# Surface energy and work function of films that contain zirconium

This table lists 12 films that contain zirconium with their surface energy and work function. All values were calculated with PBEsol in VASP.

```
crystal           crystal structure    film  surface energy (J/m²)  work function (eV)
ZrFe2Si2(100)                I4/mmm   5.7 Å                  2.928                 4.7
Zr2TiN3(10-10)                P-3m1  10.9 Å                  2.855                 3.6
ZrVC2(110)                   P4/mmm   4.4 Å                  1.446                 3.3
ZrH(101)                   P4_2/mmc   8.1 Å                  1.689                 4.0
ZrHfPdPtSi2(010)             Pmc2_1  15.1 Å                  2.518                 3.7
Zr3HfN4(11-20)                P-6m2   7.9 Å                  2.822                 3.8
ZrHfC2(11-20)                  R-3m   8.2 Å                  3.705                 3.7
ZrHf(11-20)                 WC type   4.8 Å                  1.898                 3.4
ZrHf2CN(11-20)                  R3m   8.1 Å                  2.792                 3.4
ZrInAgTe3(010)               P2_1/m   6.1 Å                  0.491                 4.7
ZrTiSn2(100)                 Pmn2_1   6.3 Å                  1.317                 4.0
ZrHfZn(110)                    I4mm   4.5 Å                  1.848                 4.2
```

A mean work function of 3.5 eV is found for the 3 crystals that contain carbon, and one of 4.0 eV for all others. In this table, surface energy and work function show no clear relation.